For 17 crystals of four elements, the mean nearest-neighbour distance, longitudinal speed of sound, maximum zone-centre phonon frequency without LO shift and shear modulus were calculated with UPET at the PET-MAD-S 1.6 level and are given in the table.

| crystal | mean nearest-neighbour distance (Å) | longitudinal speed of sound (km/s) | max. phonon at Γ, no LO shift (cm⁻¹) | shear modulus (GPa) |
|---|---|---|---|---|
| K2ZnCdBi2 (P-6m2) | 3.1235 | 2.8 | 158.78 | 15.7 |
| BaMgBr2F2 (Cm) | 2.3245 | 3.8 | 474.38 | 16.4 |
| MgSnTeC (R3m) | 2.3244 | 3.9 | 631.19 | 21.2 |
| BeAg2GeS4 (I-4) | 2.2417 | 4.6 | 518.73 | 22.1 |
| GaIn3Sb3N (Amm2) | 2.4100 | 3.8 | 456.04 | 22.4 |
| AlGaIn2Sb4 (R3m) | 2.7050 | 3.8 | 310.07 | 23.0 |
| Ca2Li2SbAs (Pmm2) | 2.7337 | 4.7 | 432.20 | 25.8 |
| CaHfZnIr (F-43m) | 2.9014 | 3.7 | 256.47 | 26.1 |
| Zr2Nb2CN (P4mm) | 2.2039 | 6.2 | 538.50 | 83.6 |
| Al2GaPN2 (Cm) | 1.9864 | 8.4 | 680.96 | 87.4 |
| TaNb2Si3C6 (P3m1) | 1.9604 | 7.8 | 857.72 | 114.3 |
| Ti3NbAl2N2 (P3m1) | 2.2744 | 7.8 | 596.54 | 114.7 |
| Zr3HfCN3 (R3m) | 2.2767 | 6.8 | 554.68 | 142.6 |
| NbWSi2Ge2 (P4mm) | 2.6638 | 6.3 | 347.47 | 147.2 |
| TiNbCN (Cm) | 2.1492 | 8.3 | 643.70 | 154.7 |
| Ta2WCN2 (P-6m2) | 2.1876 | 5.9 | 737.90 | 182.0 |
| Nb2V2CN3 (P3m1) | 2.1248 | 8.8 | 675.09 | 206.5 |

- Of all crystals in the table, Nb2V2CN3 has the highest longitudinal speed of sound, at 8.8 km/s. K2ZnCdBi2 has the lowest, at 2.8 km/s.
- Crystals with a larger mean nearest-neighbour distance mostly have a lower longitudinal speed of sound.
- Ca2Li2SbAs has a larger mean nearest-neighbour distance than BaMgBr2F2 (2.7337 Å against 2.3245 Å), but its longitudinal speed of sound is higher (4.7 km/s against 3.8 km/s).
- NbWSi2Ge2 and BeAg2GeS4 form another exception. Although NbWSi2Ge2 has a larger mean nearest-neighbour distance than BeAg2GeS4 (2.6638 Å and 2.2417 Å), the longitudinal speed of sound of NbWSi2Ge2 (6.3 km/s) is higher than that of BeAg2GeS4 (4.6 km/s).
- BeAg2GeS4 and Ti3NbAl2N2 differ little in mean nearest-neighbour distance (2.2417 Å against 2.2744 Å) but clearly in longitudinal speed of sound (4.6 km/s against 7.8 km/s).
- The mean longitudinal speed of sound is 7.5 km/s for the 6 crystals that contain niobium and 4.7 km/s for all other crystals in the table.